We calculated the change in volume per atom and distance to the site's neighbours of 16 point defects in crystals that contain gallium. The method was CHGNet 0.3.0, and the runs were done in the chgnet package.

```
crystal,crystal structure,defect,change in volume (%),mean distance to neighbours (Å)
Ga5Sb2As2P,Imm2,10% Pb,3.356,2.93
GaRu,P4/mmm,"12.5% In, −1.5% biaxial strain in the (001) plane",2.873,2.73
Ga3As2P,P3m1,"5.56% Bi, +0.5% biaxial strain in the (0001) plane",1.174,2.71
GaSb,zinc blende,6.25% Ge,0.003,2.67
GaIr,CsCl type,"Fe-doped, cell of 32 atoms",-0.625,2.61
GaInN2,Pmn2_1,25% S,17.835,2.52
GaIn3As4,R3m,8.33% Zn,-1.767,2.49
Al2GaAs3,P3m1,"Ge-doped, cell of 24 atoms",-0.035,2.47
Ga2InP3,Imm2,"16.7% Si, −1% biaxial strain in the (001) plane",0.094,2.45
GaInP2,R3m,25% Zn,0.129,2.41
GaP,zinc blende,"Zn-doped, cell of 32 atoms",0.105,2.38
Al2GaInO6,R3,"Mo-doped, cell of 40 atoms",3.213,2.13
Al5GaN6,Cm,20% Sn,8.572,2.11
AlGaIn2O6,R3,"Sn-doped, cell of 40 atoms",1.786,2.10
Ga3AlN4,Pm,25% C,4.125,1.97
GaIn3O6,R3,"Si-doped, cell of 40 atoms",-1.125,1.85
```

GaInN2 with 25% S has the largest change in volume per atom here, 17.835 %. GaIn3As4 with 8.33% Zn has the smallest, -1.767 %. Put the change in volume per atom next to the distance to the site's neighbours. No clear pattern shows up in this set. Group the crystals. The 3 that contain nitrogen have a mean change in volume per atom of 10.177 %. The remaining ones have a mean of 0.706 %.